# Transverse speed of sound and bulk modulus across a set of crystals that contain iridium

The table covers 7 crystals that contain iridium. For each one it lists the transverse speed of sound and bulk modulus, as calculated in UPET with PET-OMat-S.

```
crystal            transverse speed of sound (km/s)  bulk modulus (GPa)
Ir3Te5Se (Cm)                                  2.05                85.0
Cu3Ir (C2/m)                                   2.13               181.8
NiIrRu2 (P3m1)                                 3.05               272.2
Cu2AgIr (Pmm2)                                 2.01               150.7
Al4NiIr2Ru (Pmmm)                              3.35               200.3
NiIrGe2 (P2_1/m)                               2.41               145.9
NiIr (P4/mmm)                                  2.75               265.7
```

If we sort the table by bulk modulus, NiIrRu2 comes out on top with 272.2 GPa and Ir3Te5Se at the bottom with 85.0 GPa. You will see that bulk modulus and transverse speed of sound tend to rise together: where the bulk modulus is higher, the transverse speed of sound is mostly higher as well. A counterexample is Cu3Ir, which has a higher bulk modulus than NiIrGe2 (181.8 GPa against 145.9 GPa) and still a transverse speed of sound that is lower (2.13 km/s against 2.41 km/s). Among the crystals that contain nickel, of which there are 4, the bulk modulus averages 221.0 GPa. The rest of the table averages 139.2 GPa.